Calculated density of states near the Fermi level, distance to the site's neighbours and change in volume per atom for point defects in crystals that contain oxygen

For 8 point defects in crystals that contain oxygen we calculated the density of states near the Fermi level, distance to the site's neighbours and change in volume per atom with PBEsol, using the unnamed plane-wave code, and the results are collected in the following table.

```
crystal   crystal structure                                        defect  DOS within 0.4 eV of the Fermi level (states/eV per atom)  mean distance to neighbours (Å)  change in volume (%)
LiTi2O4              spinel                                      12.5% Cl                                                        0.5                            2.410                   6.8
Bi2TeO2              I4/mmm                    Sn-doped, cell of 25 atoms                                                        0.2                            2.292                   0.4
VO2                P4_2/mnm                    Br-doped, cell of 24 atoms                                                        0.5                            2.412                   6.1
CdO               rock salt                                      12.5% As                                                        0.3                            2.533                   8.6
KLaRuO4                I4mm  25% N, +3% biaxial strain in the (001) plane                                                        0.8                            1.834                  −0.4
CsOs2O6               Fd-3m                     H-doped, cell of 36 atoms                                                        0.5                            1.877                  −0.4
MgCu2O3                Pmmn                                       8.33% F                                                        0.4                            2.162                   2.3
Ba6NO3F2               C2/m                    Cs-doped, cell of 36 atoms                                                        0.2                            3.005                   1.4
```

Crystals with a larger distance to the site's neighbours mostly have a larger change in volume per atom as well. The tendency does not hold everywhere. Compare Cs-doped Ba6NO3F2 and LiTi2O4 with 12.5% Cl: the distance to the site's neighbours is 3.005 Å for Cs-doped Ba6NO3F2 and 2.410 Å for LiTi2O4 with 12.5% Cl, while the change in volume per atom is 1.4 % for Cs-doped Ba6NO3F2 and 6.8 % for LiTi2O4 with 12.5% Cl, so the change in volume per atom of Cs-doped Ba6NO3F2 is smaller. Cs-doped Ba6NO3F2 has the largest distance to the site's neighbours here, 3.005 Å, while KLaRuO4 with 25% N has the smallest distance to the site's neighbours, 1.834 Å.